For 11 crystals of space group P6_3/mmc, the elastic constant C12, volume per atom and Young's modulus were calculated with PET-OMAD-S using UPET 0.3.1. The results are given in the table.

```
crystal,C12 (GPa),volume per atom (Å³),Young's modulus (GPa)
WN2,197.8,9.423,540.0
Hf4AlN3,108.5,13.410,283.8
Hf4AlC3,91.1,14.348,270.9
TiBeSi,44.1,12.275,199.4
CaGa2P2,39.4,20.542,111.8
Li2CuSb,43.8,17.655,72.4
LiMg2Pt,51.6,17.439,66.0
BaLiBi,11.0,32.272,49.2
KZnSb,25.7,30.434,47.6
KHgAs,34.0,29.387,43.4
Ag3As,97.9,18.180,35.6
```

Of the crystals in the table, BaLiBi has the largest volume per atom (32.272 Å³) and WN2 the smallest volume per atom (9.423 Å³). In general, the volume per atom is smaller where the elastic constant C12 is higher. Although the elastic constant C12 of Ag3As (97.9 GPa) is higher than that of TiBeSi (44.1 GPa), the volume per atom of Ag3As (18.180 Å³) is larger than that of TiBeSi (12.275 Å³).